# A computational survey of mean nearest-neighbour distance and surface energy in films with (101) faces

The table below summarises the mean nearest-neighbour distance and surface energy of 10 films with (101) faces. All values were obtained from PET-OMAD-S calculations performed in UPET.

```
crystal        crystal structure    film  mean nearest-neighbour distance (Å)  surface energy (J/m²)
Bi2SeO2(101)              I4/mmm   3.7 Å                                 2.27                   0.43
Sn(101)                 I4_1/amd  14.2 Å                                 2.93                   0.45
PdPb2(101)                I4/mcm  11.1 Å                                 2.84                   0.55
CuO(101)                P4_2/mmc   5.1 Å                                 1.83                   0.59
CaWO4(101)                I4_1/a  14.2 Å                                 1.89                   0.61
BaIr2P2(101)              I4/mmm   3.8 Å                                 2.45                   1.17
BaRu2As2(101)             I4/mmm   7.8 Å                                 2.59                   1.31
PdPt(101)                 P4/mmm   9.0 Å                                 2.72                   1.61
LaRu2P2(101)              I4/mmm   3.8 Å                                 2.42                   1.66
TiCu(101)                 P4/nmm  16.6 Å                                 2.55                   2.32
```

Comparison of the mean nearest-neighbour distance with the surface energy reveals no consistent trend across these crystals. The surface energy is highest for TiCu(101), at 2.32 J/m², and lowest for Bi2SeO2(101), at 0.43 J/m². The mean nearest-neighbour distance of BaRu2As2(101) (2.59 Å) is very close to that of TiCu(101) (2.55 Å), whereas their surface energies are distinctly different, at 1.31 J/m² and 2.32 J/m² respectively. The mean surface energy is 0.54 J/m² for the 3 crystals that contain oxygen and 1.30 J/m² for all others.